## Overview of films that contain barium with calculated ionisation energy, electron affinity and minimum direct gap

The values in this table come from r2SCAN+D3(BJ) calculations in the unnamed code and cover the ionisation energy, electron affinity and minimum direct gap of 7 films that contain barium.

```
crystal	crystal structure	film	ionisation energy (eV)	electron affinity (eV)	minimum direct gap (eV)
Ba2HfSe4(100)	I4/mmm	12.8 Å	4.565	3.6	1.25
BaBiClO2(100)	Cmcm	8.7 Å	4.817	2.7	2.13
Ba3MoO6(010)	C2/m	6.0 Å	4.331	1.4	2.94
BaCdPF(100)	P4/nmm	8.7 Å	3.705	2.3	1.43
BaTiS4(001)	C2/c	8.3 Å	5.339	3.8	1.59
BaAgBi(11-20)	P6_3/mmc	9.8 Å	3.589	3.0	0.56
BaSe2(010)	C2/c	4.8 Å	5.505	3.8	1.71
```

A larger electron affinity tends to go with a higher ionisation energy in this table. BaAgBi(11-20) departs from this tendency: its electron affinity is larger than that of Ba3MoO6(010) (3.0 eV against 1.4 eV), yet its ionisation energy is lower (3.589 eV against 4.331 eV).